This table contains calculated change in volume per atom and distance to the site's neighbours for 8 cobalt-doped crystals. Method: HISS. Code: unnamed code.

```
crystal     crystal structure                      defect  change in volume (%)  mean distance to neighbours (Å)
Si2N2O                 Cmc2_1  Co-doped, cell of 40 atoms                   1.8                            1.850
Cu2ZnSnSe4                I-4  Co-doped, cell of 32 atoms                   1.1                            2.458
MgAl2O4                  Cmcm  Co-doped, cell of 70 atoms                   0.5                            1.974
MnAl12                   Im-3  Co-doped, cell of 52 atoms                   0.1                            2.653
TiRu                CsCl type  Co-doped, cell of 32 atoms                  -0.6                            2.630
NbAlRu2               Heusler  Co-doped, cell of 32 atoms                  -0.8                            2.627
NbN                   WC type  Co-doped, cell of 36 atoms                  -0.8                            2.274
InGaZnO4                  R3m  Co-doped, cell of 28 atoms                  -3.5                            1.973
```

Sorting by distance to the site's neighbours does not bring the values of change in volume per atom into any recognizable order. The distance to the site's neighbours of Co-doped MgAl2O4, 1.974 Å, is close to that of Co-doped InGaZnO4, 1.973 Å. Their change in volume per atom differs markedly, 0.5 % against -3.5 %. The change in volume per atom ranges from -3.5 % for Co-doped InGaZnO4 to 1.8 % for Co-doped Si2N2O.